## Crystals that contain barium and their calculated formation energy and volume per atom

We calculated the formation energy and volume per atom of 9 crystals that contain barium using PBE as implemented in SIESTA, and the results are collected in the following table. These calculations do not establish that all of the crystals can be made. Some of them exist only on paper.

```json
[
  {"crystal": "Ba3ZrNb2O9 (Cmmm)", "formation energy (eV/atom)": -3.1856, "volume per atom (Å³)": 14.396},
  {"crystal": "BaZr2SnO6 (P4/mmm)", "formation energy (eV/atom)": -2.9075, "volume per atom (Å³)": 14.882},
  {"crystal": "BaCl2 (Pnma)", "formation energy (eV/atom)": -2.8240, "volume per atom (Å³)": 30.387},
  {"crystal": "Ba2NbSnO6 (P4/mmm)", "formation energy (eV/atom)": -2.5938, "volume per atom (Å³)": 15.082},
  {"crystal": "BaLa2Cu2O6 (I4/mmm)", "formation energy (eV/atom)": -2.3004, "volume per atom (Å³)": 14.438},
  {"crystal": "Ba3HfPb2O9 (P4/mmm)", "formation energy (eV/atom)": -2.2493, "volume per atom (Å³)": 16.213},
  {"crystal": "Ba3Zr2Te3S4 (I4mm)", "formation energy (eV/atom)": -1.6543, "volume per atom (Å³)": 32.497},
  {"crystal": "BaNi2P2 (I4/mmm)", "formation energy (eV/atom)": -0.8354, "volume per atom (Å³)": 18.593},
  {"crystal": "BaSrBi6 (P4/mmm)", "formation energy (eV/atom)": -0.5291, "volume per atom (Å³)": 33.751}
]
```

In general, a larger volume per atom goes along with a higher formation energy in this set. This trend does not hold for every pair, however. Of BaCl2 and BaLa2Cu2O6, BaCl2 has the larger volume per atom (30.387 Å³ against 14.438 Å³), yet its formation energy (−2.8240 eV/atom) is lower than that of BaLa2Cu2O6 (−2.3004 eV/atom). Among the crystals in the table, BaSrBi6 has the largest volume per atom (33.751 Å³), whereas Ba3ZrNb2O9 has the smallest (14.396 Å³). A mean volume per atom of 15.002 Å³ is found for the 5 crystals that contain oxygen, against 28.807 Å³ for the remaining crystals.